Results for point defects in crystals that contain germanium: defect formation energy, maximum shift of a host atom and outward shift of the neighbours

Listed here are defect formation energy, maximum shift of a host atom and outward shift of the neighbours for 8 point defects in crystals that contain germanium. The values were obtained from calculations with PBEsol in Quantum ESPRESSO.

```
crystal,crystal structure,defect,defect formation energy (eV),max. shift of a host atom (Å),mean outward shift of neighbours (Å)
Ge2SiN4,Pm,"N vacancy (site 6 of 8), cell of 27 atoms",2.624,0.12,-0.101
SiGe5N8,R-3m,"N vacancy (next to 3 Ge and 1 Si), cell of 27 atoms",2.635,0.16,-0.004
Mg2Ge,antifluorite,"Ge-on-Mg antisite, cell of 24 atoms",0.719,0.01,-0.001
Si3Ge3N8,P-6,"Ge vacancy, cell of 27 atoms",9.440,0.18,0.037
W2Mo2Si7Ge,Pm,"Si vacancy (site 7 of 7), cell of 23 atoms",3.168,0.14,-0.023
Si9Ge3N16,P1,"Si vacancy (site 7 of 9), cell of 27 atoms",12.032,0.29,0.125
W3Si4Ge2,Fmm2,"Ge-on-Si antisite (next to 5 Si and 5 W), cell of 27 atoms",0.668,0.03,0.022
Ge3N4,P6_3/m,"N vacancy (site 2 of 2), cell of 27 atoms",2.934,0.11,-0.091
```

Crystals with a larger maximum shift of a host atom mostly have a higher defect formation energy as well. Not all crystals follow this pattern. For the N vacancy in Ge2SiN4, the maximum shift of a host atom is 0.12 Å and thus larger than the 0.11 Å of the N vacancy in Ge3N4, while the defect formation energy of the N vacancy in Ge2SiN4 (2.624 eV) is lower than that of the N vacancy in Ge3N4 (2.934 eV).